### Crystals that contain strontium: density and volume per atom

Here we consider 17 crystals that contain strontium and report their density and volume per atom, which were calculated at the PBE level with the unnamed code. Note that the mean atomic mass is determined by the composition, not by the calculations.

| crystal | structure | density (g/cm³) | volume per atom (Å³) | mean atomic mass (u) |
|---|---|---|---|---|
| Na4SrCaSi2 | P-4m2 | 2.2 | 26.2 | 34.5 |
| CsSrMg6 | Amm2 | 2.3 | 33.3 | 45.8 |
| Sr2TiC2 | P6/mmm | 2.5 | 32.4 | 49.4 |
| SrO | P4/mmm | 2.8 | 31.1 | 51.8 |
| Sr2P | rutile | 2.9 | 39.1 | 68.7 |
| SrCl2 | I4mm | 3.0 | 29.1 | 52.8 |
| Sr2Cl3 | P-3m1 | 3.3 | 28.1 | 56.3 |
| Sr2Br | Pmmn | 3.3 | 42.4 | 85.0 |
| Sr3Ti2O3 | P-62m | 3.4 | 25.0 | 50.8 |
| SrB | I4_1/amd | 3.8 | 21.5 | 49.2 |
| SrZr2O3 | I4/mmm | 4.7 | 18.7 | 53.0 |
| SrO | NiAs type | 5.0 | 17.3 | 51.8 |
| Sr2W | P6/mmm | 7.2 | 27.6 | 119.7 |
| SrMo3 | Cu3Au type | 8.0 | 19.6 | 93.9 |
| Sr2Hf2W | P3m1 | 8.6 | 27.7 | 143.2 |
| SrOs | NiAs type | 10.8 | 21.4 | 138.9 |
| SrW2 | CdI2 type | 12.6 | 20.0 | 151.8 |

In most cases, a crystal with a higher density than another has a smaller volume per atom. Among the departures from this tendency is Sr2Br. Its density of 3.3 g/cm³ exceeds the 2.2 g/cm³ of Na4SrCaSi2, whereas its volume per atom (42.4 Å³) is larger than the 26.2 Å³ found for Na4SrCaSi2. Comparing Sr2Br with Na4SrCaSi2, the larger volume per atom of Sr2Br would by itself lower its density. Its mean atomic mass of 85.0 u, however, exceeds the 34.5 u of Na4SrCaSi2, and since density is the ratio of the two, Sr2Br ends up the denser. Sr2Hf2W and SrB form one more exception. The density is higher for Sr2Hf2W (8.6 g/cm³) than for SrB (3.8 g/cm³), whereas the volume per atom of Sr2Hf2W is larger, with 27.7 Å³ against 21.5 Å³ for SrB. Although Sr2Hf2W has the larger volume per atom, it is the denser of the two because its atoms are heavier on average, 143.2 u against 49.2 u for SrB. Since density is the mean atomic mass divided by the volume per atom, this difference in mass accounts for the result. Among these crystals, Sr2Br has the largest volume per atom, at 42.4 Å³, while SrO (NiAs type) has the smallest, at 17.3 Å³.

It is typical of PBE to give volumes somewhat larger than measured, leading to densities that are slightly too low.